Minimum direct gaps for a set of crystals that contain gallium

Using GPAW with PBEsol, the minimum direct gaps were calculated for 10 crystals that contain gallium, and the table below gives the values. Before these calculations, all structures were relaxed with r2SCAN. As for the mean atomic mass, it follows from the formula rather than from the calculations.

| crystal | structure | mean atomic mass (u) | minimum direct gap (eV) |
|---|---|---|---|
| Ga3SbAsP | Imm2 | 73 | 0.273 |
| GaAlAs2 | P3m1 | 62 | 0.741 |
| Ga3AlAs4 | P-43m | 67 | 0.788 |
| Al2GaSb3 | Imm2 | 81 | 0.885 |
| Ga2AsP | P3m1 | 61 | 0.969 |
| Al2GaAs3 | P3m1 | 58 | 1.110 |
| AlGa2P3 | C2 | 43 | 1.579 |
| AlGa4P5 | Imm2 | 46 | 1.590 |
| Ga2TeS2 | I4_1md | 66 | 2.150 |
| Zn2Al3GaO8 | Cm | 29 | 2.252 |

A tendency can be seen for the minimum direct gap to be smaller in crystals whose mean atomic mass is higher. Against this trend, Ga2TeS2 has a higher mean atomic mass than Al2GaAs3 (66 u and 58 u), but a minimum direct gap that is larger, 2.150 eV as opposed to 1.110 eV.